Minimum direct gaps of crystals that contain fluorine

For 12 crystals that contain fluorine, minimum direct gaps were calculated with G0W0@PBE using VASP 6.6.1. The results are listed below. Crystal structures were relaxed beforehand with LDA. The mean atomic mass is not a calculated result. It follows from the formula.

| crystal | minimum direct gap (eV) | mean atomic mass (u) |
|---|---|---|
| LiF (rock salt) | 14.3 | 12.97 |
| K2SiF6 (Fm-3m) | 12.4 | 24.47 |
| CsGaF4 (I-4m2) | 9.8 | 46.44 |
| CaClF (P4/nmm) | 8.8 | 31.51 |
| NaGaF4 (R-3m) | 8.8 | 28.12 |
| NaBiF4 (R-3m) | 7.2 | 51.33 |
| GaTlF4 (I-4m2) | 7.1 | 58.35 |
| PbF2 (fluorite) | 6.6 | 81.73 |
| AgBiF4 (R-3m) | 4.8 | 65.47 |
| Cs2TlBiF6 (Fm-3m) | 4.1 | 79.32 |
| BaCdAsF (P4/nmm) | 1.6 | 85.92 |
| BaCdSbF (P4/nmm) | 0.9 | 97.62 |

At the top of the minimum direct gap range is LiF with 14.3 eV. At the bottom is BaCdSbF with 0.9 eV. In most pairs of crystals, the one with the higher mean atomic mass has the smaller minimum direct gap. An exception: CsGaF4 has a mean atomic mass of 46.44 u against 28.12 u for NaGaF4, so the higher value, but a minimum direct gap of 9.8 eV against 8.8 eV, which is larger. Not every crystal here is known to be makeable, since calculations of this kind do not show that. Some exist only on paper.